# Table of effective electron mass, formation energy and volume per atom for crystals that contain silicon

This table holds calculated values for 7 crystals that contain silicon. It gives their effective electron mass, formation energy and volume per atom. OFR2 in VASP was used. The calculations do not give the mean atomic mass. The formula does.

```
crystal       structure  electron mass (mₑ)  formation energy (eV/atom)  volume per atom (Å³)  mean atomic mass (u)
Nb4Co4Si3Ge       P-43m                0.24                      -0.655                 14.60                 63.69
Nb4Co4SiGe3       P-43m                0.26                      -0.605                 14.86                 71.11
Be2SiGeAs4          I-4                0.32                      -0.233                 19.26                 52.30
Be2SiGeAs2P2         P1                0.32                      -0.293                 18.06                 41.32
Be2SiGeP4           I-4                0.34                      -0.360                 16.96                 30.33
SnSiO4           P4_122                0.55                      -1.901                 22.10                 35.13
Hf2SiGeO8         I-4m2                0.56                      -2.974                 11.09                 48.81
```

The effective electron mass is largest for Hf2SiGeO8 (0.56 mₑ) and smallest for Nb4Co4Si3Ge (0.24 mₑ). Crystals with a larger effective electron mass mostly have a lower mean atomic mass. One exception is Hf2SiGeO8. It has a larger effective electron mass than Be2SiGeP4 (0.56 mₑ against 0.34 mₑ), but a higher mean atomic mass (48.81 u against 30.33 u).